Results for films with (11-20) faces that contain phosphorus: ionisation energy, minimum direct gap and electron affinity

Calculations with AM05 in SIESTA 5.4.2 provided the ionisation energy, minimum direct gap and electron affinity of the 9 films with (11-20) faces that contain phosphorus collected in the following table. Structural relaxation preceded these calculations and was performed with PBE.

| crystal | crystal structure | film | ionisation energy (eV) | minimum direct gap (eV) | electron affinity (eV) |
|---|---|---|---|---|---|
| Al2GaP3(11-20) | P3m1 | 7.8 Å | 5.41 | 1.5 | 4.10 |
| Al4SbAs2P(11-20) | R3m | 4.1 Å | 5.40 | 1.9 | 3.48 |
| Al3AsP2(11-20) | P3m1 | 7.9 Å | 5.38 | 1.4 | 4.13 |
| GaInP2(11-20) | P3m1 | 6.1 Å | 5.35 | 1.4 | 4.22 |
| Al2In3P5(11-20) | R3m | 6.1 Å | 5.29 | 0.7 | 4.61 |
| Al5As3P2(11-20) | R3m | 6.0 Å | 5.25 | 0.3 | 4.99 |
| In5AsP4(11-20) | R3m | 8.5 Å | 5.02 | 1.3 | 3.74 |
| In3As2P(11-20) | P3m1 | 6.5 Å | 4.94 | 0.9 | 4.31 |
| Ga2BiP(11-20) | R3m | 8.4 Å | 4.28 | 0.8 | 3.55 |

The values of the minimum direct gap span the interval between 0.3 eV, found for Al5As3P2(11-20), and 1.9 eV, found for Al4SbAs2P(11-20). As a rule, though with some deviations, the crystals whose ionisation energy is higher are also those whose minimum direct gap is larger. One deviation concerns Al2In3P5(11-20) and In5AsP4(11-20). The ionisation energy is higher for Al2In3P5(11-20), at 5.29 eV against 5.02 eV, but the minimum direct gap of Al2In3P5(11-20), 0.7 eV, is smaller than that of In5AsP4(11-20), 1.3 eV. In the comparison of Al5As3P2(11-20) with In3As2P(11-20), the expected relation is again not observed: Al5As3P2(11-20) shows the higher ionisation energy (5.25 eV versus 4.94 eV), and yet its minimum direct gap of 0.3 eV is smaller than the value of 0.9 eV for In3As2P(11-20).